# Density of states near the Fermi level and defect formation energy across point defects in crystals that contain zirconium

This table holds density of states near the Fermi level and defect formation energy for 10 point defects in crystals that contain zirconium, all calculated in the unnamed plane-wave code at the r2SCAN level.

| crystal | crystal structure | defect | DOS within 0.4 eV of the Fermi level (states/eV per atom) | defect formation energy (eV) |
|---|---|---|---|---|
| Zr2Al4C5 | R-3m | C vacancy (next to 3 Al and 3 Zr), cell of 43 atoms | 0.143 | 1.23 |
| Zr4WC5 | R-3m | C vacancy (site 2 of 3), cell of 29 atoms | 0.263 | 1.36 |
| Zr3NbC2N2 | R-3m | Zr vacancy (next to 3 C and 3 N), cell of 31 atoms | 0.266 | 4.63 |
| ZrSi2 | Cmcm | Zr interstitial, cell of 31 atoms | 0.361 | 6.27 |
| Zr2WSi2 | P4/mbm | W vacancy, cell of 29 atoms | 0.378 | 2.03 |
| ZrHfTi2N4 | Pmmm | Hf-on-Zr antisite, cell of 32 atoms | 0.401 | -0.06 |
| ZrHfN | Pmn2_1 | Hf-on-Zr antisite, cell of 24 atoms | 0.410 | 0.07 |
| Zr3C2 | R-3c | C interstitial, cell of 31 atoms | 0.476 | -1.83 |
| Zr6Co4Si5Ge | Cm | O interstitial, cell of 49 atoms | 0.652 | -4.32 |
| Zr4Hf | P-6m2 | Zr-on-Hf antisite, cell of 40 atoms | 0.992 | 0.01 |

As a rule, the defect formation energy is lower in crystals whose density of states near the Fermi level is higher. An exception: the Zr interstitial in ZrSi2 has a higher density of states near the Fermi level than the C vacancy in Zr2Al4C5 (0.361 states/eV per atom, 0.143 states/eV per atom), while its defect formation energy of 6.27 eV is higher than the 1.23 eV of the C vacancy in Zr2Al4C5.

The same break in the trend shows for the Zr-on-Hf antisite in Zr4Hf and the C interstitial in Zr3C2. The density of states near the Fermi level of the Zr-on-Hf antisite in Zr4Hf is higher, 0.992 states/eV per atom against 0.476 states/eV per atom, while its defect formation energy (0.01 eV) is higher than that of the C interstitial in Zr3C2 (-1.83 eV). The highest density of states near the Fermi level in the table belongs to the Zr-on-Hf antisite in Zr4Hf (0.992 states/eV per atom), the lowest to the C vacancy in Zr2Al4C5 (0.143 states/eV per atom). Mean density of states near the Fermi level: 0.287 states/eV per atom for the 4 crystals that contain carbon, 0.532 states/eV per atom for the rest.